### Distance to the site's neighbours and change in volume per atom calculated for point defects in crystals that contain gold

Here we turn to 13 point defects in crystals that contain gold, whose distance to the site's neighbours and change in volume per atom were calculated with PBE. All calculations were made in GPAW 26.7.0, and the table below sets out the results.

```
crystal	crystal structure	defect	mean distance to neighbours (Å)	change in volume (%)
Na5AuSO2	P4/mmm	Ag-doped, cell of 36 atoms	2.0293	-0.06
Be5Au	F-43m	20% Si	2.2415	17.56
Au2P3	C2/m	Cu-doped, cell of 30 atoms	2.2837	-1.35
ZrHfGa3Au	R3m	Zn-doped, cell of 24 atoms	2.6180	-0.28
GaAu	Pnma	25% Si	2.7685	-0.94
CuAu3	P4/mmm	Zn-doped, +1.5% biaxial strain in the (001) plane, cell of 32 atoms	2.8374	-0.64
Au2Pb	cubic Laves	Ag-doped, cell of 24 atoms	2.8551	-0.08
Au	bcc	In-doped, cell of 32 atoms	2.8839	0.58
AuSn4	Ccce	16.7% Ag	2.9327	0.40
Au5Sn	R32	Ge-doped, cell of 24 atoms	2.9584	-1.02
LuAu	CsCl type	25% Zr	3.0393	-2.41
LiAuSn	P6_3/mmc	16.7% Cd	3.1085	2.29
Mg2Au3	P-3m1	25% Pb	3.2063	4.18
```

The distance to the site's neighbours and the change in volume per atom do not appear to be related in any clear way for these crystals.